## A table of maximum atomic spin moment and gap between filled and empty levels for point defects in crystals that contain zirconium

We calculated the maximum atomic spin moment and gap between filled and empty levels of 9 point defects in crystals that contain zirconium with PBE, using SIESTA. The table shows the results. The calculations used crystal structures that had been relaxed beforehand with r2SCAN.

```
crystal    crystal structure                                      defect  max. spin moment of an atom (μB)  gap between filled and empty levels (eV)
ZrHfO4                I4_1/a                                     12.5% N                             0.677                                      0.60
ZrHfGe2O8                I-4  Ge vacancy (site 1 of 2), cell of 23 atoms                             0.720                                      0.41
Zr2HfTiO8              I-42m                   N-doped, cell of 24 atoms                             0.549                                      0.38
ZrHf3O8                 Pmm2  Hf vacancy (site 1 of 2), cell of 23 atoms                             0.748                                      0.06
ZrSn3S8                 R-3m                   P-doped, cell of 24 atoms                             0.482                                      0.05
ZrTi3O8                   Pm           Ti interstitial, cell of 25 atoms                             1.123                                      0.04
ZrCoBi          half-Heusler         Bi-on-Co antisite, cell of 24 atoms                             0.000                                      0.00
ZrO2                P4_2/nmc                  Nb-doped, cell of 24 atoms                             0.751                                      0.00
Ba3Zr2O7              I4/mmm   O vacancy (site 2 of 3), cell of 23 atoms                             0.021                                      0.00
```

For the 4 crystals that contain hafnium, the mean gap between filled and empty levels comes to 0.36 eV. The remaining crystals have a mean of 0.02 eV. For these crystals, knowing the gap between filled and empty levels says little about the maximum atomic spin moment.